The table lists the volume per atom and formation energy of 14 crystals of three elements, calculated with PBEsol in VASP. Unlike the other columns, the mean atomic mass follows directly from the formula.

```
crystal	volume per atom (Å³)	mean atomic mass (u)	formation energy (eV/atom)
LiVO3 (C2/c)	15.34	21.18	-2.41
MgSc2S4 (spinel)	21.17	34.64	-1.82
ZrGeO4 (Cmmm)	11.13	37.98	-2.56
HfTi4N5 (Immm)	9.77	44.00	-1.94
SrNbO3 (Imma)	12.91	45.70	-2.98
LaScO3 (Pnma)	13.11	46.37	-3.65
Ga2SiS (I-42d)	21.30	49.90	-0.26
ZrMoSi4 (F222)	14.70	49.92	-0.56
MgCd3O4 (Pm)	15.09	53.19	-1.43
In3BP4 (R3m)	21.89	59.90	0.06
Al4Sb3P (I-42m)	26.79	63.02	-0.20
Na2Ag4S3 (C2/m)	19.61	63.74	-0.42
Ta2NbN5 (Cmc2_1)	12.69	65.61	-1.12
Pt6SiGe2 (P-6)	14.96	149.31	-0.47
```

Crystals with a larger volume per atom tend to have a higher formation energy. LiVO3 and Ta2NbN5 run against this tendency: LiVO3 has the larger volume per atom (15.34 Å³ against 12.69 Å³), yet its formation energy is lower (-2.41 eV/atom against -1.12 eV/atom). In3BP4 shows the highest formation energy, 0.06 eV/atom, while LaScO3 shows the lowest formation energy, -3.65 eV/atom.